## Band gaps of crystals of space group P3m1 that contain germanium

For 6 crystals of space group P3m1 that contain germanium, band gaps were calculated with revPBE, using FLEUR. The results are collected below. All structures were taken from an earlier relaxation with PBE. Mean atomic mass follows from the formula alone and is not a result of the calculations.

```
crystal   mean atomic mass (u)  band gap (eV)
Ge7Pb                     89.5           0.00
Sr3GeSe                   82.9           0.36
Ge7Sn                     78.4           0.00
Ge3TeSeS                  76.1           0.45
CaGaGeH                   45.9           0.51
Si3Ge                     39.2           0.47
```

A larger band gap tends to come with a lower mean atomic mass. Sr3GeSe and Ge7Sn go against this. Sr3GeSe has the larger band gap (0.36 eV against 0.00 eV), yet its mean atomic mass, 82.9 u, is higher than that of Ge7Sn, 78.4 u.

As is usual for revPBE, the calculated band gaps are likely smaller than measured ones.